# Table of computed volume per atom, shear modulus and elastic constant C12 for crystals that contain bromine

This table collects the calculated volume per atom, shear modulus and elastic constant C12 of 7 crystals that contain bromine. UPET serves for all calculations, which use PET-MAD-S 1.6.

| crystal | structure | volume per atom (Å³) | shear modulus (GPa) | C12 (GPa) |
|---|---|---|---|---|
| CuBr | zinc blende | 22.516 | 11.07 | 48.89 |
| Zn2CdBr4F2 | I4/mmm | 24.499 | 15.61 | 24.16 |
| Li4AgBr5 | R-3m | 21.284 | 17.45 | 18.20 |
| NaCaLaBr6 | P312 | 33.715 | 10.99 | 17.66 |
| Rb3BrCl2 | P-6m2 | 37.659 | 2.88 | 15.14 |
| Tl2BrCl | R-3m | 35.224 | 5.49 | 13.05 |
| CsBr | CsCl type | 40.434 | 9.85 | 5.51 |

The shear modulus and the volume per atom run in opposite directions: where the shear modulus is higher, the volume per atom is usually smaller. The trend does not hold for Zn2CdBr4F2 and CuBr. Although the shear modulus of Zn2CdBr4F2 is higher (15.61 GPa against 11.07 GPa), its volume per atom is larger (24.499 Å³ against 22.516 Å³).

The volume per atom separates CuBr (22.516 Å³) from NaCaLaBr6 (33.715 Å³), even though their shear modulus nearly matches (11.07 GPa and 10.99 GPa). Of all entries, Li4AgBr5 shows the highest shear modulus, at 17.45 GPa, while Rb3BrCl2 shows the lowest shear modulus, at 2.88 GPa.